Table of maximum atomic spin moment and distance to the site's neighbours: mercury-doped crystals that contain nitrogen

This table holds maximum atomic spin moment and distance to the site's neighbours of 11 mercury-doped crystals that contain nitrogen. Each value is an r2SCAN result from VASP.

```json
[
  {"crystal": "YScInN3", "crystal structure": "P3m1", "defect": "Hg-doped, cell of 24 atoms", "max. spin moment of an atom (μB)": 0.10, "mean distance to neighbours (Å)": 2.441},
  {"crystal": "YAlN2", "crystal structure": "R-3m", "defect": "Hg-doped, cell of 28 atoms", "max. spin moment of an atom (μB)": 0.10, "mean distance to neighbours (Å)": 2.408},
  {"crystal": "Sc3AlN4", "crystal structure": "R-3m", "defect": "Hg-doped, cell of 32 atoms", "max. spin moment of an atom (μB)": 0.12, "mean distance to neighbours (Å)": 2.308},
  {"crystal": "Al2GaInN4", "crystal structure": "P-42m", "defect": "Hg-doped, cell of 32 atoms", "max. spin moment of an atom (μB)": 0.13, "mean distance to neighbours (Å)": 2.258},
  {"crystal": "ScAlN2", "crystal structure": "R-3m", "defect": "Hg-doped, cell of 32 atoms", "max. spin moment of an atom (μB)": 0.14, "mean distance to neighbours (Å)": 2.278},
  {"crystal": "BN", "crystal structure": "zinc blende", "defect": "Hg-doped, cell of 54 atoms", "max. spin moment of an atom (μB)": 0.16, "mean distance to neighbours (Å)": 1.968},
  {"crystal": "GaInN2", "crystal structure": "P3m1", "defect": "Hg-doped, cell of 36 atoms", "max. spin moment of an atom (μB)": 0.17, "mean distance to neighbours (Å)": 2.240},
  {"crystal": "B6P5N", "crystal structure": "Cm", "defect": "Hg-doped, cell of 48 atoms", "max. spin moment of an atom (μB)": 0.17, "mean distance to neighbours (Å)": 2.198},
  {"crystal": "AlIn2N3", "crystal structure": "P3m1", "defect": "Hg-doped, cell of 24 atoms", "max. spin moment of an atom (μB)": 0.38, "mean distance to neighbours (Å)": 2.309},
  {"crystal": "Al2InN3", "crystal structure": "Cmc2_1", "defect": "Hg-doped, cell of 36 atoms", "max. spin moment of an atom (μB)": 0.40, "mean distance to neighbours (Å)": 2.309},
  {"crystal": "NaNO3", "crystal structure": "R-3c", "defect": "Hg-doped, cell of 40 atoms", "max. spin moment of an atom (μB)": 0.41, "mean distance to neighbours (Å)": 2.590}
]
```

No clear link between maximum atomic spin moment and distance to the site's neighbours appears here. Mean maximum atomic spin moment: 0.12 μB for the 3 crystals that contain scandium, 0.24 μB for the others.